Each row is one of 10 crystals of space group Cm that contain phosphorus, with its calculated estimated Vickers hardness and mean nearest-neighbour distance. The method was MACE-MPA-0, and the program was MACE.

| crystal | estimated Vickers hardness (GPa) | mean nearest-neighbour distance (Å) |
|---|---|---|
| GaIn5As5P | 3.7 | 2.59 |
| Ga2In4Sb2AsP3 | 3.7 | 2.55 |
| Ga2In4SbAs2P3 | 3.8 | 2.53 |
| AlGa3In2As5P | 4.3 | 2.49 |
| Al4As2PN | 4.7 | 2.17 |
| Al5InAs5P | 5.0 | 2.46 |
| Al2Ga2InAs2P3 | 5.7 | 2.42 |
| AlB5As2P4 | 9.5 | 2.02 |
| Al6AsPN4 | 10.4 | 2.01 |
| B3AsP2 | 14.5 | 1.99 |

The mean nearest-neighbour distance ranges from 1.99 Å for B3AsP2 to 2.59 Å for GaIn5As5P. Crystals with a higher estimated Vickers hardness tend to have a smaller mean nearest-neighbour distance. One exception is Al5InAs5P. Its estimated Vickers hardness is higher than that of Al4As2PN, 5.0 GPa against 4.7 GPa. Yet its mean nearest-neighbour distance is larger, 2.46 Å against 2.17 Å.